For 15 crystals that contain carbon I calculated the density and volume per atom with LDA, using VASP 6.6.1, and the following table sets out the results. Unlike the other values, the mean atomic mass follows from the chemical formula and not from the calculations. The densities I get from LDA are usually slightly too high, because the volumes come out slightly smaller than measured.

| crystal | structure | density (g/cm³) | mean atomic mass (u) | volume per atom (Å³) |
|---|---|---|---|---|
| Ta2C | CdI2 type | 15.42 | 124.64 | 13.4 |
| WC | WC type | 15.96 | 97.93 | 10.2 |
| Mo2C | CdI2 type | 9.30 | 67.97 | 12.1 |
| YbC2 | I4/mmm | 8.47 | 65.69 | 12.9 |
| BaC2 | C2/c | 4.04 | 53.78 | 22.1 |
| ZrC | rock salt | 6.83 | 51.62 | 12.5 |
| SnC2 | I4/mmm | 4.72 | 47.58 | 16.8 |
| CdP2C | P-4m2 | 4.80 | 46.59 | 16.1 |
| SrC2 | C2/c | 3.43 | 37.21 | 18.0 |
| SrC2 | I4/mmm | 3.47 | 37.21 | 17.8 |
| Ti2HC | R-3m | 4.76 | 27.19 | 9.5 |
| SiC | P3m1 | 3.27 | 20.05 | 10.2 |
| CO2 | P4_32_12 | 3.34 | 14.67 | 7.3 |
| C3N4 | R3m | 2.57 | 13.15 | 8.5 |
| H4CN2O | P1 | 1.32 | 7.51 | 9.4 |

Where the mean atomic mass is higher, the density is mostly higher as well. Compare BaC2 and CdP2C. The mean atomic mass is 53.78 u for BaC2 and 46.59 u for CdP2C, the density 4.04 g/cm³ and 4.80 g/cm³. Here the crystal with the higher mean atomic mass has the lower density, contrary to the trend. I find BaC2 less dense than CdP2C even though its atoms are heavier. This follows entirely from the volume per atom, which is 22.1 Å³ for BaC2 and 16.1 Å³ for CdP2C.